## Calculated densities of states near the Fermi level of crystals of space group R-3

This table gives calculated densities of states near the Fermi level for 8 crystals of space group R-3. The calculations used PBEsol and were run in FLEUR MaX-R8.1. All structures had been relaxed with PBE before these calculations. The mean atomic mass is set by the formula alone, not by the calculations.

| crystal | mean atomic mass (u) | DOS within 0.2 eV of the Fermi level (states/eV per atom) |
|---|---|---|
| V2Te3 | 96.9 | 1.05 |
| Ge | 72.6 | 0.15 |
| La2AlNiO6 | 45.9 | 0.29 |
| Na2ReMoO6 | 42.4 | 0.27 |
| Li2ReMoO6 | 39.2 | 0.45 |
| FeCoO3 | 32.6 | 0.80 |
| FeNiO3 | 32.5 | 0.68 |
| TiFeO3 | 30.3 | 0.44 |

V2Te3 has the highest density of states near the Fermi level in the table, at 1.05 states/eV per atom. Ge has the lowest density of states near the Fermi level, at 0.15 states/eV per atom. Knowing the density of states near the Fermi level of a crystal in this table says little about its mean atomic mass.